## Calculated band gap and lattice thermal conductivity at 300 K for crystals of space group I-42m that contain sulfur

I calculated the band gap and lattice thermal conductivity at 300 K of 7 crystals of space group I-42m that contain sulfur with r2SCAN in the unnamed code, and the table below lists the results.

```
crystal    band gap (eV)  lattice thermal conductivity at 300 K (W/(m K))
Zn2AlCuS4           2.20                                             12.1
Zn2GaCuS4           1.75                                             15.7
Zn2InCuS4           1.19                                             13.0
MgAg2SnS4           0.97                                              1.1
Cu2ZnSnS4           0.33                                              9.8
Cu3SbS4             0.00                                              6.3
Cu2HgSnS4           0.00                                              2.1
```

I see the lattice thermal conductivity at 300 K and the band gap rising together in most cases: a crystal with a higher lattice thermal conductivity at 300 K usually has a larger band gap. Cu3SbS4 does not fit this: its lattice thermal conductivity at 300 K is higher than that of MgAg2SnS4 (6.3 W/(m K) against 1.1 W/(m K)), yet its band gap is smaller (0.00 eV against 0.97 eV). Averaged over the 4 crystals that contain zinc, the band gap is 1.37 eV. For the rest it is 0.32 eV. In the series Zn2AlCuS4 2.20 eV, Zn2GaCuS4 1.75 eV, Zn2InCuS4 1.19 eV, where only one element changes down its group, the band gap decreases every time.